### Density, mean nearest-neighbour distance and formation energy of crystals of space group Cm

For this exercise I calculated the density, mean nearest-neighbour distance and formation energy of 11 crystals of space group Cm with PBEsol, running the unnamed code, and collected the results in the table below. Unlike the other columns, the mean atomic mass needs no calculation beyond the formula.

| crystal | density (g/cm³) | mean nearest-neighbour distance (Å) | mean atomic mass (u) | formation energy (eV/atom) |
|---|---|---|---|---|
| Hf4TeSe2S5 | 6.732 | 2.58 | 96.7 | -1.4117 |
| Al2B4Sb2AsP3 | 4.153 | 2.12 | 42.4 | 0.0172 |
| Hg4SeS3 | 7.743 | 2.55 | 122.2 | -0.1949 |
| HfTa | 15.290 | 2.84 | 179.7 | 0.1177 |
| GeSnSb2Te5 | 6.372 | 2.90 | 119.2 | -0.1037 |
| ZnSn5O6 | 5.723 | 2.08 | 62.9 | -1.2561 |
| AlIn6As7 | 5.379 | 2.58 | 88.6 | -0.2233 |
| HgSnPb2 | 11.082 | 3.19 | 183.4 | -0.0001 |
| Si2SnPbAs2P2 | 6.333 | 2.59 | 74.2 | 0.0042 |
| SiSn6C5 | 6.105 | 2.00 | 66.7 | 0.8794 |
| Ga3AlN4 | 5.441 | 1.92 | 36.5 | -0.8045 |

A higher mean atomic mass tends to come with a higher density here, although the pattern is not strict. Among the exceptions I count AlIn6As7 and ZnSn5O6. Here the crystal with the higher mean atomic mass, AlIn6As7 (88.6 u against 62.9 u), has the lower density (5.379 g/cm³ against 5.723 g/cm³).

AlIn6As7 is less dense than ZnSn5O6 even though its atoms are heavier. The reason is that they take up more room: 27.348 Å³ per atom against 18.255 Å³. Since density is the mean atomic mass divided by the volume per atom, this explains it fully. The density ranges from 4.153 g/cm³ for Al2B4Sb2AsP3 up to 15.290 g/cm³ for HfTa. Among the 3 crystals that contain aluminium, the density averages 4.991 g/cm³. The remaining crystals average 8.172 g/cm³.